**Properties of crystals of space group P4/mmm: elastic constant C13, shear modulus and elastic constant C33**

The table lists the elastic constant C13, shear modulus and elastic constant C33 of 11 crystals of space group P4/mmm, as calculated with MACE-MPA-0 in MACE.

| crystal | C13 (GPa) | shear modulus (GPa) | C33 (GPa) |
|---|---|---|---|
| Y2PBr2Cl | -0.31 | 25.6 | 160.11 |
| TiTaSi2 | 9.66 | 76.8 | 360.26 |
| Sc6ZnInC2 | 48.66 | 72.0 | 187.75 |
| Ba2LuTaO6 | 69.34 | 82.9 | 243.35 |
| PrMn2Ge2C | 76.07 | 65.4 | 160.93 |
| Ti2GePbO6 | 111.33 | 75.1 | 269.78 |
| Hf2NiRu | 123.01 | 49.9 | 188.98 |
| La3Al2RuO9 | 135.20 | 84.0 | 323.87 |
| V13Co3 | 162.31 | 63.0 | 282.04 |
| MnFeMo2 | 170.38 | 55.2 | 242.17 |
| Al2PtIr | 202.69 | 84.5 | 330.94 |

At the top of the range in shear modulus stands Al2PtIr with 84.5 GPa. At the bottom stands Y2PBr2Cl with 25.6 GPa. Crystals with a higher elastic constant C33 mostly have a higher shear modulus as well. One exception is given by TiTaSi2 and La3Al2RuO9, with values of elastic constant C33 of 360.26 GPa and 323.87 GPa and values of shear modulus of 76.8 GPa and 84.0 GPa. Here the crystal with the higher elastic constant C33, TiTaSi2, has the lower shear modulus. For Ba2LuTaO6 and MnFeMo2, the values of elastic constant C33 lie close together (243.35 GPa, 242.17 GPa), whereas those of shear modulus do not (82.9 GPa, 55.2 GPa). Among the listed crystals, 3 contain oxygen. Their mean shear modulus is 80.7 GPa, compared with 61.5 GPa for the rest.